**Longitudinal speed of sound and Debye temperature across crystals that contain molybdenum**

For 10 crystals that contain molybdenum, the longitudinal speed of sound and Debye temperature were calculated with r2SCAN, using GPAW 26.7.0. The results are collected in the table that follows.

| crystal | structure | longitudinal speed of sound (km/s) | elastic Debye temperature (K) |
|---|---|---|---|
| MoB2 | P6_3/mmc | 9.4 | 904.4 |
| MoB2 | P6/mmm | 8.5 | 768.1 |
| MoSi2 | I4/mmm | 8.7 | 765.1 |
| MoSi2 | P6_222 | 8.3 | 704.2 |
| NbAl6Mo | Cmmm | 7.7 | 612.1 |
| VMoGe4 | Cmme | 6.4 | 533.1 |
| WMo | CsCl type | 5.7 | 412.7 |
| WMo | Cmmm | 5.7 | 410.8 |
| Zn6Mo | Fm-3m | 4.9 | 349.4 |
| Cd6Mo | Fm-3m | 3.9 | 253.2 |

The highest Debye temperature in the table belongs to MoB2 (P6_3/mmc) (904.4 K), the lowest to Cd6Mo (253.2 K). There is a general tendency for the longitudinal speed of sound to be higher where the Debye temperature is higher. The tendency does not hold everywhere. For MoB2 (P6/mmm), the Debye temperature is 768.1 K, above the 765.1 K of MoSi2 (I4/mmm), but the longitudinal speed of sound of MoB2 (P6/mmm), 8.5 km/s, is lower than that of MoSi2 (I4/mmm), 8.7 km/s.